**Calculated lattice parameter c and volume per atom of crystals of space group P2/c that contain oxygen**

The table below lists the lattice parameter c and volume per atom of 17 crystals of space group P2/c that contain oxygen. I calculate all values with PBE in CP2K.

| crystal | c (Å) | volume per atom (Å³) |
|---|---|---|
| WGeO4 | 5.004 | 14.5 |
| NbGeO4 | 5.034 | 10.9 |
| ScNbO4 | 5.127 | 11.9 |
| ZrTiO4 | 5.840 | 13.2 |
| ZnWO4 | 4.951 | 11.4 |
| HfTi3O8 | 5.681 | 12.3 |
| ZrGe3O8 | 5.593 | 12.1 |
| GeSnO4 | 5.078 | 11.0 |
| NbSnO4 | 5.288 | 13.1 |
| TiWO4 | 4.884 | 10.8 |
| YNbO4 | 5.354 | 12.5 |
| TaAlO4 | 4.916 | 10.2 |
| YTaO4 | 5.320 | 12.5 |
| ScTaO4 | 5.133 | 11.8 |
| HfTiO4 | 5.783 | 12.8 |
| HfSnO4 | 6.047 | 14.2 |
| LaTaO4 | 5.497 | 14.0 |

TaAlO4 has the smallest volume per atom, 10.2 Å³, and WGeO4 the largest, 14.5 Å³. I see a tendency for the lattice parameter c to be larger in crystals whose volume per atom is larger. Against this tendency, WGeO4 has a larger volume per atom than ZrGe3O8 (14.5 Å³ against 12.1 Å³) and yet a smaller lattice parameter c (5.004 Å against 5.593 Å).